### Results for point defects in crystals that contain vanadium, maximum atomic spin moment, change in volume per atom and density of states near the Fermi level

For 15 point defects in crystals that contain vanadium, I calculated maximum atomic spin moment, change in volume per atom and density of states near the Fermi level with PBEsol in the unnamed plane-wave code, and the table collects them.

<table>
<tr><th>crystal</th><th>crystal structure</th><th>defect</th><th>max. spin moment of an atom (μB)</th><th>change in volume (%)</th><th>DOS within 0.4 eV of the Fermi level (states/eV per atom)</th></tr>
<tr><td>VWO4</td><td>Cmmm</td><td>N-doped, cell of 24 atoms</td><td>1.119</td><td>0.23</td><td>0.5</td></tr>
<tr><td>NbV3O8</td><td>C2/m</td><td>Ta-doped, cell of 48 atoms</td><td>1.048</td><td>0.08</td><td>0.5</td></tr>
<tr><td>VCo2Sn</td><td>Heusler</td><td>Bi-doped, cell of 32 atoms</td><td>1.048</td><td>0.94</td><td>1.1</td></tr>
<tr><td>Ti2VPt</td><td>Heusler</td><td>Zn-doped, cell of 32 atoms</td><td>1.177</td><td>0.26</td><td>1.0</td></tr>
<tr><td>Sr2VO4</td><td>I4/mmm</td><td>Bi-doped, cell of 35 atoms</td><td>0.510</td><td>6.98</td><td>0.3</td></tr>
<tr><td>VPt3</td><td>Cu3Au type</td><td>Ti-doped, cell of 32 atoms</td><td>1.474</td><td>0.32</td><td>1.0</td></tr>
<tr><td>VO2</td><td>rutile</td><td>25% F</td><td>1.220</td><td>5.47</td><td>0.5</td></tr>
<tr><td>V2ZnO4</td><td>I4_1/amd</td><td>Mn-doped, cell of 28 atoms</td><td>3.468</td><td>0.20</td><td>0.6</td></tr>
<tr><td>NbVIr2O8</td><td>Pmmm</td><td>Cl-doped, cell of 24 atoms</td><td>0.658</td><td>3.93</td><td>0.4</td></tr>
<tr><td>VCo4Ni3Si4</td><td>Pm</td><td>25% Cu</td><td>0.337</td><td>2.08</td><td>0.7</td></tr>
<tr><td>VRu</td><td>CsCl type</td><td>6.25% Mn</td><td>3.327</td><td>0.00</td><td>1.4</td></tr>
<tr><td>TiV3O8</td><td>Cmmm</td><td>N-doped, cell of 24 atoms</td><td>0.866</td><td>1.50</td><td>0.4</td></tr>
<tr><td>Mg2VO4</td><td>spinel</td><td>As-doped, cell of 28 atoms</td><td>0.976</td><td>5.65</td><td>0.3</td></tr>
<tr><td>Ti5VO10</td><td>Amm2</td><td>10% N</td><td>1.500</td><td>-1.00</td><td>0.4</td></tr>
<tr><td>V2O3</td><td>R-3c</td><td>Ti-doped, cell of 40 atoms</td><td>0.986</td><td>0.68</td><td>0.5</td></tr>
</table>

In general, a larger change in volume per atom goes with a smaller maximum atomic spin moment in this table. Compare VO2 with 25% F with Ti-doped V2O3: VO2 with 25% F has the larger change in volume per atom, 5.47 % against 0.68 %, while its maximum atomic spin moment of 1.220 μB is larger than the 0.986 μB of Ti-doped V2O3. The largest change in volume per atom in the table belongs to Bi-doped Sr2VO4 at 6.98 %, and the smallest to Ti5VO10 with 10% N at -1.00 %.